Crystals of space group I4_1/amd: calculated density and mean nearest-neighbour distance

Below we give the density and mean nearest-neighbour distance for 15 crystals of space group I4_1/amd, as calculated with PET-OMAD-S in UPET. Unlike the other columns, the mean atomic mass is not a calculated result. It follows from the formula alone.

```
crystal  mean atomic mass (u)  density (g/cm³)  mean nearest-neighbour distance (Å)
Bi                        209            10.73                                 3.22
In                        115             7.20                                 3.03
AlSb                       74             5.55                                 2.86
AlAg                       67             6.95                                 2.81
LiAg                       57             6.15                                 2.77
PdPt                      151            17.02                                 2.75
PtRh                      149            17.43                                 2.72
CaSi2                      32             2.67                                 2.55
HfNbO4                     56             8.98                                 2.15
TaInO4                     60             8.15                                 2.00
LuTaO4                     70             8.18                                 1.91
ZrTiO4                     34             4.62                                 1.85
BiVO4                      54             6.31                                 1.83
LuPO4                      45             6.38                                 1.67
ZrCO4                      28             4.98                                 1.52
```

PtRh has the highest density in the table (17.43 g/cm³), and CaSi2 has the lowest density (2.67 g/cm³). The mean atomic mass and the density follow a common trend: where the mean atomic mass is higher, the density is usually higher too. The trend does not hold for AlSb and HfNbO4. Although the mean atomic mass of AlSb is higher (74 u against 56 u), its density is lower (5.55 g/cm³ against 8.98 g/cm³). AlSb contains heavier atoms than HfNbO4 yet has the lower density. The reason is the space each atom occupies, 22.239 Å³ for AlSb against 10.338 Å³ for HfNbO4, because density is the mean atomic mass divided by this volume.